The table below lists the volume per atom, bulk modulus and Poisson's ratio of 9 crystals that contain selenium, which I calculated with Stillinger-Weber in LAMMPS.

```
crystal             volume per atom (Å³)  bulk modulus (GPa)  Poisson's ratio
ZnCd5Te3Se3 (Cm)                    29.8                  51             0.29
Cd3TeSeS (Cm)                       28.6                  51             0.27
ZnCd6HgSe8 (P1)                     27.1                  55             0.27
Zn8Cd2Te5Se4S (Pm)                  26.2                  67             0.31
Zn3HgTe2SeS (Cm)                    26.0                  68             0.33
Cd3SeS2 (Imm2)                      25.8                  58             0.23
ZnHgSe2 (Pna2_1)                    25.3                  58             0.33
ZnCdSe2 (Pmc2_1)                    25.1                  59             0.29
Zn2Cd3SeS4 (R3m)                    23.2                  72             0.28
```

Averaged over the 5 crystals that contain sulfur, the bulk modulus is 63 GPa, against 56 GPa for the rest. The data show an inverse link between volume per atom and bulk modulus, although some crystals may not follow it. I find that Zn8Cd2Te5Se4S and ZnHgSe2 break the tendency. Zn8Cd2Te5Se4S has the larger volume per atom (26.2 Å³ to 25.3 Å³), while its bulk modulus, 67 GPa, is higher than that of ZnHgSe2, 58 GPa.